Using PBE in VASP 6.6.1, we computed the ionisation energy and band gap of 7 films that contain thallium. The table summarizes what came out. Before these calculations, all structures had been relaxed with PBEsol.

| crystal | crystal structure | film | ionisation energy (eV) | band gap (eV) |
|---|---|---|---|---|
| TlBiCl4(010) | Cmmm | 20.2 Å | 6.5 | 1.766 |
| TlBiS2(11-20) | R-3m | 8.2 Å | 4.7 | 1.451 |
| AlTlSeS(11-20) | R3m | 7.3 Å | 5.5 | 1.193 |
| InTlS2(11-20) | R-3m | 7.7 Å | 5.5 | 1.052 |
| CaScTlN2(11-20) | R3m | 3.4 Å | 3.0 | 0.951 |
| GaInTl2Se4(110) | P2/m | 17.0 Å | 4.6 | 0.268 |
| TlMo3Te3(0001) | P6_3/m | 9.1 Å | 4.5 | 0.166 |

In most rows, a larger band gap is paired with a higher ionisation energy. Treat this as a tendency, not a rule. A counterexample: TlBiS2(11-20) (band gap 1.451 eV, ionisation energy 4.7 eV) and InTlS2(11-20) (band gap 1.052 eV, ionisation energy 5.5 eV). The band gap of TlBiS2(11-20) is larger, yet its ionisation energy is lower.